Computed values of mean nearest-neighbour distance and density for crystals of three elements

UPET 0.3.1 calculations with PET-OMat-S+D3(BJ) provided the mean nearest-neighbour distance and density of the 18 crystals of three elements in the table. The column of mean atomic mass depends only on the formula of each crystal, not on the calculations.

| crystal | mean nearest-neighbour distance (Å) | density (g/cm³) | mean atomic mass (u) |
|---|---|---|---|
| TaNbSb2 (Cc) | 2.7733 | 10.33 | 129.34 |
| BaTiO3 (P4mm) | 2.0961 | 5.92 | 46.64 |
| GaInS3 (Cmc2_1) | 2.3412 | 4.20 | 56.14 |
| ZrTiO4 (I-4m2) | 1.9914 | 4.35 | 33.85 |
| ZnSnO2 (P4mm) | 2.0727 | 5.40 | 54.02 |
| W2SeS3 (Pmn2_1) | 2.4270 | 8.25 | 90.47 |
| LiZnAs (half-Heusler) | 2.5360 | 4.87 | 49.08 |
| Sr2IN (R-3m) | 2.8409 | 4.97 | 79.04 |
| CdPSe3 (R-3) | 2.3260 | 5.19 | 76.06 |
| Sb4Te3Se3 (Pm) | 2.7750 | 6.28 | 110.68 |
| In2SeS (Cm) | 2.5794 | 5.09 | 85.17 |
| H4SeC7 (Pbca) | 1.2369 | 2.02 | 13.92 |
| GaPO4 (P3_121) | 1.5940 | 3.53 | 27.45 |
| Al4Sb3As (R3m) | 2.5837 | 4.14 | 68.52 |
| MgZnO2 (P-4m2) | 1.9778 | 4.20 | 30.42 |
| Si3GeO8 (Immm) | 1.7821 | 4.74 | 23.74 |
| CsLuCl4 (P4_2/nmc) | 2.6195 | 3.20 | 74.95 |
| ScGaO3 (C2/m) | 1.9001 | 4.52 | 32.54 |

Of the crystals listed, Sr2IN has the largest mean nearest-neighbour distance (2.8409 Å) and H4SeC7 the smallest (1.2369 Å). Crystals with a larger mean nearest-neighbour distance generally have a higher mean atomic mass as well. Although CsLuCl4 has a larger mean nearest-neighbour distance than W2SeS3 (2.6195 Å and 2.4270 Å), its mean atomic mass of 74.95 u is lower than the 90.47 u of W2SeS3.